What follows are the calculated transverse speed of sound and elastic constant C12 of 19 crystals that contain aluminium. The method was PET-MAD-S 1.6, and the program was UPET.

```
crystal              transverse speed of sound (km/s)  C12 (GPa)
Al2GaInSe6 (P-3m1)                              1.853       38.5
Al2In4Sb5P (P3m1)                               2.136       33.6
Al3Te4 (Fd-3m)                                  2.163       44.0
Al2GaSb3 (I-4m2)                                2.408       20.8
NbAl2Ir (P4/mmm)                                2.436      169.5
TiTaAlRu (P4mm)                                 2.527      101.3
Zn2AlAgS4 (I-42m)                               2.534       59.9
Al2GaIn2As5 (R3m)                               2.603       39.5
Al4Sb3As (P-4m2)                                2.753       21.5
AlGa3TlP5 (R3m)                                 3.030       44.0
AlRu (P2_13)                                    3.270      130.2
Al2Ga2B3As7 (I-4m2)                             3.617       27.0
AlGa3P4 (P-4m2)                                 3.643       25.9
AlGa3In2N6 (P31m)                               3.850      118.2
Nb4AlSiN2 (P-6m2)                               3.873      124.1
Al2BAs2P (I-4m2)                                4.021       26.2
TiNbAlC (R3m)                                   4.385       65.8
Ti4Al3 (P6/mmm)                                 4.574       45.3
AlB2N3 (I-4m2)                                  8.165       36.8
```

Sorting the crystals by transverse speed of sound does not sort them by elastic constant C12 in any recognisable way. Crystals that contain niobium number 3 here. They have a mean elastic constant C12 of 119.8 GPa, while the others have one of 50.8 GPa. Take Al2GaSb3 and NbAl2Ir. Their transverse speed of sound is almost equal, at 2.408 km/s and 2.436 km/s. Yet the elastic constant C12 is 20.8 GPa for one and 169.5 GPa for the other. Of all the crystals here, NbAl2Ir has the highest elastic constant C12, at 169.5 GPa. Al2GaSb3 has the lowest, at 20.8 GPa.